**Formation energy and minimum direct gap for a set of crystals of space group Cmmm that contain oxygen**

The table lists the formation energy and minimum direct gap of 9 crystals of space group Cmmm that contain oxygen, as calculated with LDA in the unnamed code.

```
crystal,formation energy (eV/atom),minimum direct gap (eV)
ZrHfO4,-3.759,3.7
ZrSi3O8,-3.099,2.8
Ta2O5,-3.139,2.7
ScTaO4,-3.491,2.6
ZrTi3O8,-3.459,2.1
NbInO4,-2.516,2.1
ZrGe3O8,-2.367,2.1
NbAsO4,-2.171,0.5
NbSbO4,-2.234,0.4
```

- The formation energy ranges from -3.759 eV/atom for ZrHfO4 to -2.171 eV/atom for NbAsO4.
- A general tendency is observed for the minimum direct gap to fall as the formation energy rises.
- An exception is formed by ZrSi3O8 and ScTaO4: ZrSi3O8 has the higher formation energy (-3.099 eV/atom against -3.491 eV/atom), yet its minimum direct gap is larger (2.8 eV against 2.6 eV).
- The 3 crystals that contain niobium have a mean formation energy of -2.307 eV/atom, against -3.219 eV/atom for the remaining ones.